Computed density of states near the Fermi level, volume per atom and formation energy for crystals that contain nitrogen

The values in the table below are the density of states near the Fermi level, volume per atom and formation energy of 16 crystals that contain nitrogen, calculated with PBE using VASP 6.6.1.

| crystal | DOS within 0.2 eV of the Fermi level (states/eV per atom) | volume per atom (Å³) | formation energy (eV/atom) |
|---|---|---|---|
| In2BAs2N (P3m1) | 0.13 | 19.62 | 0.096 |
| Zr3AlN (Cmcm) | 0.60 | 17.57 | -1.004 |
| Ti2BrN (Pmm2) | 0.59 | 14.30 | -0.845 |
| Hf3SiCN3 (P4mm) | 0.25 | 11.64 | -1.037 |
| ZrTaN2 (P4/mmm) | 0.42 | 11.40 | -1.296 |
| Ta2MoN3 (P-6) | 0.44 | 11.37 | -0.810 |
| W4N3 (I4/mmm) | 0.69 | 11.28 | 0.078 |
| ZrNb2N3 (Immm) | 0.39 | 11.25 | -1.261 |
| Hf2TiN3 (I4/mmm) | 0.34 | 11.12 | -1.744 |
| ZrTaNb2N4 (P4mm) | 0.42 | 11.11 | -1.157 |
| TaNb4CN4 (P-6m2) | 0.30 | 11.05 | -0.998 |
| TiNb2CN2 (P-3m1) | 0.43 | 10.58 | -1.129 |
| WN (WC type) | 0.53 | 10.37 | -0.084 |
| TiMo2CN2 (P-6m2) | 0.36 | 10.10 | -0.774 |
| AlMoN2 (P6_3/mmc) | 0.31 | 9.51 | -0.494 |
| Ti2CrN3 (P-3m1) | 0.49 | 9.32 | -1.298 |

No crystal in the table has a formation energy above that of In2BAs2N, which is 0.096 eV/atom, or below that of Hf2TiN3, which is -1.744 eV/atom. Between the formation energy and the volume per atom I can see no clear relation in this table. A similar formation energy does not guarantee a similar volume per atom: Zr3AlN and TaNb4CN4 have formation energies of -1.004 eV/atom and -0.998 eV/atom but volumes per atom of 17.57 Å³ and 11.05 Å³.